### Computed values of band gap and mean nearest-neighbour distance for crystals that contain chlorine

Listed below are the band gap and mean nearest-neighbour distance of 18 crystals that contain chlorine. None of the values is taken from experiment: each was calculated with PBEsol, with GPAW 26.7.0 used for the runs.

| crystal | structure | band gap (eV) | mean nearest-neighbour distance (Å) |
|---|---|---|---|
| ZnCl2 | Pna2_1 | 4.0 | 2.263 |
| Ca2ZnCl2O2 | I4/mmm | 1.9 | 2.313 |
| YBi2ClO4 | P4/mmm | 1.3 | 2.378 |
| Zn4Cd2Hg2P4BrCl3 | Fmm2 | 1.2 | 2.401 |
| Na4ClF3 | Pm-3m | 5.5 | 2.490 |
| K4TaAlCl12 | R-3m | 1.3 | 2.511 |
| Ba2Zr6BCl17 | I4/m | 1.1 | 2.527 |
| Sr2Hf2SiCl5 | Immm | 0.0 | 2.665 |
| YCl3 | P6_3/m | 4.0 | 2.749 |
| CaSnPbCl6 | P312 | 2.8 | 2.765 |
| NaLiICl | P4/mmm | 4.2 | 2.855 |
| Cs2NaSbCl6 | Fm-3m | 3.0 | 2.868 |
| SnPbPCl | P2/m | 0.0 | 2.871 |
| CsRbCa2Cl6 | P4/mmm | 5.1 | 2.886 |
| Cs2NaLaBr2Cl4 | I4/mmm | 4.6 | 2.972 |
| Cs2Tl2I3Cl3 | R3m | 0.5 | 2.988 |
| TlPbI2Cl | P4/mmm | 1.0 | 3.168 |
| RbCl | P6_3/mmc | 4.7 | 3.199 |

When the mean nearest-neighbour distance is compared with the band gap, no consistent pattern is found for these crystals. Although the mean nearest-neighbour distance is almost equal for Na4ClF3 (2.490 Å) and Ba2Zr6BCl17 (2.527 Å), a clear difference in band gap is found, 5.5 eV compared with 1.1 eV. At one end of the range lies RbCl, whose mean nearest-neighbour distance of 3.199 Å is the largest in the table. At the other end lies ZnCl2, with 2.263 Å. Band gaps obtained with PBEsol tend to fall below the measured values.